Point defects in crystals that contain nickel: density of states near the Fermi level and maximum atomic spin moment

Below are the density of states near the Fermi level and maximum atomic spin moment of 10 point defects in crystals that contain nickel, all calculated in Quantum ESPRESSO at the PBE level. The crystal structures were relaxed beforehand with PBEsol.

```
crystal     crystal structure    defect  DOS within 0.4 eV of the Fermi level (states/eV per atom)  max. spin moment of an atom (μB)
Ni2Pd               CdI2 type    25% Co                                                        1.4                              1.89
LaNi5                  P6/mmm     25% K                                                        1.2                              0.33
FeCoNi                   I4mm    20% Zn                                                        1.1                              2.57
CaHfNi10               P6/mmm    10% Cd                                                        1.0                              0.25
Fe3Ni2                 P4/mmm  16.7% Co                                                        0.9                              2.58
Fe3Ni8Pt                 Pmmm  12.5% Co                                                        0.8                              2.95
NiCu8Pt3                 Pmmm  12.5% Co                                                        0.7                              1.94
In2Ni6BiSb               Pmm2  16.7% Mn                                                        0.7                              2.51
MnNiP                   P-62m  16.7% Se                                                        0.7                              2.23
Al3CoNiIr                P4mm  16.7% Ge                                                        0.4                              0.48
```

- Of all entries, Fe3Ni8Pt with 12.5% Co has the largest maximum atomic spin moment, at 2.95 μB, while CaHfNi10 with 10% Cd has the smallest, at 0.25 μB.
- These data show no clear trend of maximum atomic spin moment with density of states near the Fermi level.
- Mean maximum atomic spin moment: 2.70 μB for the 3 crystals that contain iron, 1.38 μB for the rest.